Below are band gap, elastic constant C44 and maximum zone-centre phonon frequency without LO shift for 11 crystals of space group P3m1 that contain tellurium. Every value comes from LDA calculations done in CP2K.

```
crystal     band gap (eV)  C44 (GPa)  max. phonon at Γ, no LO shift (cm⁻¹)
PTeI                 0.80         14                                   318
Sn2TeSeS2            0.00          9                                   313
Ga3InTe4             0.00          9                                   285
In4TeSeS2            0.00         12                                   266
GaInTeSe             0.28         11                                   259
Zn2TeSe              0.43         23                                   224
AsTeI                0.97         14                                   222
ZnCdTe2              0.77         16                                   182
Hg4TeSe3             0.00         12                                   182
Ge2SnTe2Se           0.27         36                                   178
Bi2SbTe3             0.00         39                                   158
```

On the whole, elastic constant C44 and maximum zone-centre phonon frequency without LO shift move in opposite directions. Where the elastic constant C44 is higher, the maximum zone-centre phonon frequency without LO shift is mostly lower. Compared with GaInTeSe, PTeI has a higher elastic constant C44, 14 GPa against 11 GPa, and nevertheless a higher maximum zone-centre phonon frequency without LO shift, 318 cm⁻¹ against 259 cm⁻¹. One more exception: Zn2TeSe has a higher elastic constant C44 than Hg4TeSe3 (23 GPa against 12 GPa), and yet its maximum zone-centre phonon frequency without LO shift of 224 cm⁻¹ is higher than Hg4TeSe3's 182 cm⁻¹.